Calculated minimum direct gap, volume per atom and formation energy are given for 11 crystals of space group P4/mmm. The calculations were done with r2SCAN in VASP. The mean atomic mass is not a result of the calculations. It follows from the formula.

```
crystal    minimum direct gap (eV)  volume per atom (Å³)  mean atomic mass (u)  formation energy (eV/atom)
CsPbIF2                      2.479                32.567                   101                      -2.091
Ca2ScTaO6                    2.390                12.935                    40                      -3.358
LaSc2BiO6                    2.304                13.307                    53                      -2.961
CsBe4P3                      1.214                17.135                    33                      -0.458
SnPb3Te4                     0.588                34.266                   156                      -0.447
SrTi2SnO6                    1.903                12.021                    40                      -2.944
ZrSiGe2O6                    1.542                11.752                    36                      -1.959
LuNbPb2O6                    0.881                14.352                    78                      -2.421
Mg3ZnO4                      4.396                 9.377                    25                      -2.671
W3MoO12                      0.554                13.766                    52                      -2.209
TiAl2PbO6                    1.129                 9.965                    41                      -2.473
```

Of all entries, the volume per atom of SnPb3Te4 is largest (34.266 Å³). That of Mg3ZnO4 is smallest (9.377 Å³). A tendency is seen between volume per atom and mean atomic mass. Where the volume per atom is larger, the mean atomic mass is mostly higher too.

CsBe4P3 is an exception. Its volume per atom is larger than that of TiAl2PbO6 (17.135 Å³ against 9.965 Å³). Yet its mean atomic mass, 33 u, is lower than that of TiAl2PbO6, 41 u. A mean volume per atom of 12.184 Å³ is obtained for the 8 crystals that contain oxygen. The remaining crystals give 27.989 Å³.